Calculations with PBE in VASP gave the minimum direct gap, ionisation energy and electron affinity of the 12 films that contain germanium listed here. The crystal structures had been relaxed with PBEsol before these calculations.

\begin{tabular}{lrrrrr}
\hline
crystal & crystal structure & film & minimum direct gap (eV) & ionisation energy (eV) & electron affinity (eV) \\
\hline
Al2SiGeO7(010) & Cm & 11.8 Å & 3.04 & 7.1 & 4.16 \\
Si3Ge(11-20) & P3m1 & 7.7 Å, H-capped & 2.10 & 4.9 & 3.17 \\
Ge3Sn(11-20) & R3m & 4.2 Å, H-capped & 1.99 & 4.9 & 3.25 \\
SiGe(11-20) & P3m1 & 5.9 Å, H-capped & 1.50 & 4.7 & 3.20 \\
Sc2GeTe4(100) & I-4m2 & 11.7 Å & 0.74 & 4.8 & 4.29 \\
SiGe2Pb(11-20) & R3m & 4.2 Å & 0.65 & 4.6 & 4.34 \\
CdGeP2(110) & I-42d & 6.1 Å & 0.61 & 5.4 & 4.80 \\
Ge2SnTe3(010) & Cm & 8.5 Å & 0.54 & 4.5 & 3.96 \\
Ge4SnTe5(010) & Cm & 4.2 Å & 0.50 & 4.3 & 3.96 \\
SiGe2Sn(10-10) & P6\_3mc & 10.7 Å, H-capped & 0.45 & 4.4 & 3.92 \\
ScGe2SbTe5(010) & Cm & 8.9 Å & 0.42 & 4.6 & 4.33 \\
VGe2Sb(11-20) & R3m & 3.6 Å & 0.41 & 4.7 & 4.40 \\
\hline
\end{tabular}

A larger minimum direct gap generally went together with a higher ionisation energy. Ge2SnTe3(010) and VGe2Sb(11-20) did not follow this tendency. Ge2SnTe3(010) had the larger minimum direct gap of the two (0.54 eV against 0.41 eV), but its ionisation energy of 4.5 eV was lower than the 4.7 eV of VGe2Sb(11-20).

SiGe(11-20) and CdGeP2(110) formed a further exception: SiGe(11-20) had the larger minimum direct gap of the two (1.50 eV against 0.61 eV), yet its ionisation energy of 4.7 eV was lower than the 5.4 eV of CdGeP2(110). Of all entries, the ionisation energy of Al2SiGeO7(010) was highest (7.1 eV), and that of Ge4SnTe5(010) was lowest (4.3 eV).